The table below lists the surface energy, mean nearest-neighbour distance and work function of 12 films that contain silver, as calculated with PBEsol in VASP.

| crystal | crystal structure | film | surface energy (J/m²) | mean nearest-neighbour distance (Å) | work function (eV) |
|---|---|---|---|---|---|
| AgSe(110) | zinc blende | 12.4 Å | 0.3 | 2.5104 | 5.87 |
| AgO(001) | I4_1/a | 9.2 Å | 0.8 | 2.0892 | 5.05 |
| CdAg(11-20) | WC type | 6.0 Å | 0.9 | 2.8032 | 4.20 |
| Ti3Ag(0001) | P6_3/mmc | 9.6 Å | 1.9 | 2.7984 | 4.33 |
| Ag6Au(11-20) | R-3 | 7.6 Å | 1.2 | 2.7671 | 4.24 |
| Ag2Pd(100) | C2/m | 8.5 Å | 1.5 | 2.7443 | 4.56 |
| AgMo(010) | P2_1/m | 6.1 Å | 2.2 | 2.5382 | 4.59 |
| CuAgAu2Sn2(100) | Immm | 6.0 Å | 0.9 | 2.6832 | 4.52 |
| Al3Ag(111) | Cu3Au type | 4.7 Å | 0.8 | 2.8456 | 4.31 |
| BaAg2As2(100) | I4/mmm | 6.7 Å | 0.8 | 2.7319 | 3.61 |
| AgAu2Sn(11-20) | P-6m2 | 6.3 Å | 0.7 | 2.7378 | 4.55 |
| TaAgW3(010) | Cm | 9.1 Å | 2.7 | 2.6652 | 4.84 |

The mean nearest-neighbour distance does not appear to follow the surface energy in any systematic way for the crystals listed here.